Listed below are 9 crystals that contain magnesium with their bulk modulus and refractive index, as computed with PBEsol in VASP.

<table>
<tr><th>crystal</th><th>structure</th><th>bulk modulus (GPa)</th><th>long-wavelength refractive index</th></tr>
<tr><td>CsKMgTe2</td><td>P-4m2</td><td>20</td><td>2.225</td></tr>
<tr><td>Mg3SbH3</td><td>Pm-3m</td><td>40</td><td>2.655</td></tr>
<tr><td>MgSe</td><td>wurtzite</td><td>48</td><td>2.174</td></tr>
<tr><td>CaMg3Se4</td><td>Pm-3m</td><td>61</td><td>2.583</td></tr>
<tr><td>MgZnS2</td><td>P3m1</td><td>67</td><td>2.246</td></tr>
<tr><td>Mg2Zn3CdS6</td><td>P31m</td><td>67</td><td>2.317</td></tr>
<tr><td>MgZnO2</td><td>Cmmm</td><td>122</td><td>1.900</td></tr>
<tr><td>CaMgSn2O6</td><td>R3</td><td>136</td><td>1.982</td></tr>
<tr><td>MgBe3O4</td><td>Pm</td><td>182</td><td>1.765</td></tr>
</table>

A higher refractive index tends to accompany a lower bulk modulus, though not in every case. Contrary to this tendency, the bulk modulus of CaMg3Se4 (61 GPa) is higher than that of CsKMgTe2 (20 GPa), even though the refractive index of CaMg3Se4 (2.583) is higher than that of CsKMgTe2 (2.225). The tendency is also not followed by Mg2Zn3CdS6 relative to MgSe: with a higher refractive index (2.317 as opposed to 2.174), Mg2Zn3CdS6 has a higher bulk modulus (67 GPa as opposed to 48 GPa). Among the crystals, the 3 that contain oxygen average 1.882 in refractive index, against 2.367 for the remainder. Of the crystals listed, Mg3SbH3 has the highest refractive index (2.655) and MgBe3O4 the lowest (1.765).